**Crystals of the CsCl type, density of states near the Fermi level and Fermi velocity**

Calculated values, LDA in FLEUR MaX-R8.1: density of states near the Fermi level and Fermi velocity for 10 crystals of the CsCl type, one row per crystal. All geometries come from an earlier relaxation with PBEsol. Mean atomic masses follow from the formulas alone.

| crystal | DOS within 0.2 eV of the Fermi level (states/eV per atom) | mean atomic mass (u) | mean Fermi velocity (×10⁵ m/s) |
|---|---|---|---|
| SrCa | 1.408 | 63.8 | 2.451 |
| TiAu | 1.726 | 122.4 | 2.691 |
| FePt | 1.530 | 125.5 | 2.921 |
| ZrPb | 1.456 | 149.2 | 3.276 |
| TiNi | 1.391 | 53.3 | 3.425 |
| GdCu | 0.868 | 110.4 | 4.330 |
| MnPd | 0.661 | 80.7 | 5.256 |
| GaNi | 0.425 | 64.2 | 7.057 |
| LiHg | 0.295 | 103.8 | 11.850 |
| MgIn | 0.411 | 69.6 | 14.631 |

TiAu has the highest density of states near the Fermi level in the table (1.726 states/eV per atom), and LiHg has the lowest density of states near the Fermi level (0.295 states/eV per atom). As a rough rule, a higher Fermi velocity comes with a lower density of states near the Fermi level in these crystals. FePt and SrCa do not fit the trend: Fermi velocity 2.921 ×10⁵ m/s against 2.451 ×10⁵ m/s, yet density of states near the Fermi level 1.530 states/eV per atom against 1.408 states/eV per atom, so the density of states near the Fermi level of FePt is higher.